## Crystals of space group P-42_1m, computed lattice parameter c, band gap and mean nearest-neighbour distance

Below are 7 crystals of space group P-42_1m. For each, lattice parameter c, band gap and mean nearest-neighbour distance were calculated with LAK, using VASP 6.6.1.

```
crystal     c (Å)  band gap (eV)  mean nearest-neighbour distance (Å)
Sr2MgSi2O7  5.191            5.2                                 1.81
Sr2CdSi2O7  5.204            4.0                                 1.83
TiSiO4      5.726            2.1                                 1.81
SnSiO4      5.925            3.1                                 1.83
ZrSiO4      6.054            3.3                                 1.84
GeSnO4      6.129            1.9                                 1.94
HfSnO4      6.456            3.5                                 2.08
```

Sorted by mean nearest-neighbour distance, the crystals show a mostly rising lattice parameter c. A crystal with a larger mean nearest-neighbour distance usually has a larger lattice parameter c. Compare Sr2CdSi2O7 and TiSiO4. For Sr2CdSi2O7, the mean nearest-neighbour distance is 1.83 Å, for TiSiO4 it is 1.81 Å. So the mean nearest-neighbour distance of Sr2CdSi2O7 is larger. But the lattice parameter c of Sr2CdSi2O7, 5.204 Å, is smaller than that of TiSiO4, 5.726 Å. Of the crystals in the table, 3 contain tin. Mean lattice parameter c of this group: 6.170 Å. Mean lattice parameter c of the others: 5.544 Å. The lattice parameter c is largest for HfSnO4 (6.456 Å) and smallest for Sr2MgSi2O7 (5.191 Å).